Table of maximum gap near the Fermi level and substitution energy for point defects in crystals that contain oxygen

We calculate the maximum gap near the Fermi level and substitution energy of 15 point defects in crystals that contain oxygen with PBEsol in Quantum ESPRESSO 7.5, and the table below gives the results.

| crystal | crystal structure | defect | max. gap near the Fermi level (eV) | substitution energy (eV) |
|---|---|---|---|---|
| Y2Si2O7 | C2/m | Ge-doped, cell of 33 atoms | 4.71 | 3.6 |
| Mg2TiGeO6 | R3 | Ga-doped, cell of 40 atoms | 3.38 | 5.9 |
| HfO2 | P2_1/c | N-doped, cell of 24 atoms | 3.29 | 5.5 |
| Mg3Al2O6 | R3m | Ga-doped, cell of 44 atoms | 3.12 | 3.1 |
| ZrHfGe2O8 | P422 | Nb-doped, cell of 48 atoms | 2.73 | 3.2 |
| SrHfO3 | I4/mcm | P-doped, cell of 30 atoms | 2.59 | 7.6 |
| AlBiO3 | R3c | Pb-doped, cell of 40 atoms | 2.37 | 1.3 |
| Ba2SnO4 | I4/mmm | Pb-doped, cell of 35 atoms | 2.26 | 2.7 |
| SrTiO3 | I4/mcm | Zr-doped, cell of 40 atoms | 2.21 | -0.3 |
| Mg3Zn5O8 | P3m1 | Al-doped, cell of 48 atoms | 0.90 | -2.5 |
| Cu2O | P4_2/nnm | N-doped, +0.8% biaxial strain in the (001) plane, cell of 24 atoms | 0.51 | 2.3 |
| K2V2MnO7 | P-42_1m | Ti-doped, cell of 24 atoms | 0.50 | -0.8 |
| Rh2O3 | R-3c | Pt-doped, cell of 40 atoms | 0.48 | 1.8 |
| ScAlCO | R-3m | N-doped, cell of 32 atoms | 0.46 | -2.2 |
| Ba3TiFe2O9 | P-3m1 | Ga-doped, cell of 30 atoms | 0.28 | -0.5 |

We see maximum gap near the Fermi level and substitution energy move together in most rows: a crystal with a larger maximum gap near the Fermi level usually has a higher substitution energy. Ge-doped Y2Si2O7 and P-doped SrHfO3 go against this tendency. The maximum gap near the Fermi level of Ge-doped Y2Si2O7 is larger (4.71 eV against 2.59 eV), yet its substitution energy is lower (3.6 eV against 7.6 eV). Of all entries, Ge-doped Y2Si2O7 shows the largest maximum gap near the Fermi level (4.71 eV) and Ga-doped Ba3TiFe2O9 the smallest maximum gap near the Fermi level (0.28 eV).

The report treats neutral defects and gives their energies for atom exchange with the pure elements.